# Computed maximum atomic spin moment and defect formation energy of point defects in crystals that contain lithium

We calculated maximum atomic spin moment and defect formation energy for 10 point defects in crystals that contain lithium. The method was PBEsol. The program was GPAW. The results are listed below.

```
crystal	crystal structure	defect	max. spin moment of an atom (μB)	defect formation energy (eV)
LiMnAs	P4/nmm	C interstitial, cell of 25 atoms	3.3	1.93
LiFeP	P4/nmm	P vacancy, cell of 23 atoms	1.6	4.09
Li6ZnCl8	Fm-3m	Cl interstitial, cell of 31 atoms	0.3	2.23
Li5BrCl4	Immm	Cl interstitial, cell of 31 atoms	0.2	2.16
LiCl	rock salt	H interstitial, cell of 33 atoms	0.2	2.69
LiAlH4	Cmm2	Al vacancy, +0.75% biaxial strain in the (110) plane, cell of 47 atoms	0.2	6.33
LiCoAs	P4/nmm	As-on-Li antisite, cell of 24 atoms	0.1	1.74
KLiTe	P4/nmm	Li-on-Te antisite, +1.5% biaxial strain in the (001) plane, cell of 24 atoms	0.0	4.63
Li2BrCl	P3m1	Cl vacancy, cell of 35 atoms	0.0	4.62
BaLiH3	cubic perovskite	H vacancy, cell of 39 atoms	0.0	1.28
```

The defect formation energy ranges from 1.28 eV for the H vacancy in BaLiH3 to 6.33 eV for the Al vacancy in LiAlH4. The defect formation energy does not follow the maximum atomic spin moment in any clear way here.